Minimum direct gap, mean nearest-neighbour distance and minimum optical phonon frequency of crystals that contain sulfur from calculation

Using SIESTA 5.4.2, we computed the minimum direct gap, mean nearest-neighbour distance and minimum optical phonon frequency of 7 crystals that contain sulfur at the PBEsol+D3(BJ) level. The results are listed in the table.

```
crystal     structure  minimum direct gap (eV)  mean nearest-neighbour distance (Å)  min. optical phonon at Γ (cm⁻¹)
Mg2TeS         P6_3mc                    1.583                                2.521                               37
K2S      antifluorite                    2.864                                3.124                              140
GaInS2            R3m                    0.985                                2.433                               57
Cs4SeS4         P-43m                    1.549                                2.876                               27
MgHgS2          I-42d                    1.480                                2.456                               25
Li2S     antifluorite                    4.439                                2.424                              372
Na2S     antifluorite                    2.658                                2.776                              214
```

In general, the minimum optical phonon frequency increases with the minimum direct gap, so that a larger minimum direct gap mostly goes along with a higher minimum optical phonon frequency. This trend is not without exceptions. Cs4SeS4 has a larger minimum direct gap than GaInS2 (1.549 eV against 0.985 eV), yet its minimum optical phonon frequency is lower (27 cm⁻¹ against 57 cm⁻¹). The steps down the group in the series Li2S 4.439 eV, Na2S 2.658 eV, K2S 2.864 eV do not produce a uniform change in the minimum direct gap. Among the crystals considered, Li2S has the largest minimum direct gap (4.439 eV), whereas GaInS2 has the smallest minimum direct gap (0.985 eV).